## Minimum direct gap, density and formation energy for a set of crystals of four elements

The values below are calculated, not measured. They give the minimum direct gap, density and formation energy of 14 crystals of four elements, from PBEsol runs in CP2K.

\begin{tabular}{lrrrr}
\hline
crystal & structure & minimum direct gap (eV) & density (g/cm³) & formation energy (eV/atom) \\
\hline
BaTaNO2 & P4/mmm & 0.3 & 8.846 & -2.52 \\
ZrHf2GeO8 & P2/m & 2.4 & 7.608 & -3.08 \\
Bi3AsTe5Se & Cm & 0.2 & 7.437 & -0.19 \\
Hf2SiGeO8 & I-4m2 & 4.6 & 7.272 & -2.96 \\
Ba2ZrHfO6 & P4/mmm & 3.5 & 7.268 & -3.46 \\
La3ScAl2O9 & Cmmm & 3.0 & 6.285 & -3.37 \\
Zn2PbTe2Se & Cm & 0.7 & 6.052 & -0.30 \\
Sc2AlInN4 & P2/m & 1.5 & 5.444 & -1.28 \\
WMo2TeO12 & Imm2 & 0.4 & 5.150 & -1.57 \\
Al2GaInN4 & P-42m & 1.8 & 5.085 & -0.85 \\
BaCaSO & Cmcm & 2.1 & 4.004 & -2.33 \\
Al2GaInP4 & R3m & 1.2 & 3.439 & -0.46 \\
Al3Ga2InP6 & Cm & 1.6 & 3.372 & -0.46 \\
KYHg2Cl8 & Cm & 2.0 & 3.367 & -1.36 \\
\hline
\end{tabular}

The formation energy is highest for Bi3AsTe5Se (-0.19 eV/atom) and lowest for Ba2ZrHfO6 (-3.46 eV/atom). The table shows a trend. When the formation energy is higher, the minimum direct gap is mostly smaller. Among the departures from this tendency is Al2GaInN4. Its formation energy of -0.85 eV/atom exceeds the -2.52 eV/atom of BaTaNO2, whereas its minimum direct gap (1.8 eV) is larger than the 0.3 eV found for BaTaNO2. The same happens with Al3Ga2InP6 and WMo2TeO12. Here Al3Ga2InP6 has the higher formation energy (-0.46 eV/atom, while WMo2TeO12 has -1.57 eV/atom). Still, Al3Ga2InP6 has the larger minimum direct gap: 1.6 eV against 0.4 eV. Of the crystals here, 7 contain oxygen. For them the mean formation energy is -2.76 eV/atom, against -0.70 eV/atom for the others.